### Calculated formation energy, mean nearest-neighbour distance, density of states near the Fermi level and density of crystals of space group I4/mmm

Using VASP with BEEF-vdW, formation energy, mean nearest-neighbour distance, density of states near the Fermi level and density were computed for 13 crystals of space group I4/mmm, and these values make up the table below.

| crystal | formation energy (eV/atom) | mean nearest-neighbour distance (Å) | DOS within 0.2 eV of the Fermi level (states/eV per atom) | density (g/cm³) |
|---|---|---|---|---|
| HfAu2 | -0.48 | 2.93 | 0.556 | 16.691 |
| Ta2Ru | -0.30 | 2.77 | 0.920 | 15.245 |
| NbAu2 | 0.03 | 2.87 | 0.801 | 14.875 |
| Hf2TaC3 | -0.91 | 2.26 | 0.214 | 13.188 |
| YAu2 | -0.84 | 3.03 | 0.391 | 12.287 |
| ZrHf2C3 | -0.98 | 2.32 | 0.137 | 10.530 |
| Ni8W | -0.06 | 2.52 | 1.270 | 10.497 |
| HfMo3N4 | -0.42 | 2.18 | 0.693 | 10.194 |
| Nb2Ru | -0.20 | 2.78 | 0.974 | 9.461 |
| HfTi3N4 | -1.65 | 2.16 | 0.441 | 7.660 |
| Ti3Pd2 | -0.38 | 2.69 | 1.184 | 7.215 |
| Ba2NbO4 | -2.86 | 2.25 | 0.446 | 6.190 |
| Ti3Al4 | -0.21 | 2.78 | 0.802 | 3.656 |

Reading down the column, NbAu2 has the highest formation energy, 0.03 eV/atom, and Ba2NbO4 the lowest, -2.86 eV/atom. Next, set density of states near the Fermi level against formation energy. On the whole, the crystals with a higher density of states near the Fermi level are those with a higher formation energy. Against the tendency, Ti3Pd2 combines a higher density of states near the Fermi level than NbAu2 (1.184 states/eV per atom against 0.801 states/eV per atom) with a formation energy that is lower (-0.38 eV/atom against 0.03 eV/atom). Similar density of states near the Fermi level does not guarantee similar formation energy, as HfTi3N4 (0.441 states/eV per atom, -1.65 eV/atom) and Ba2NbO4 (0.446 states/eV per atom, -2.86 eV/atom) show.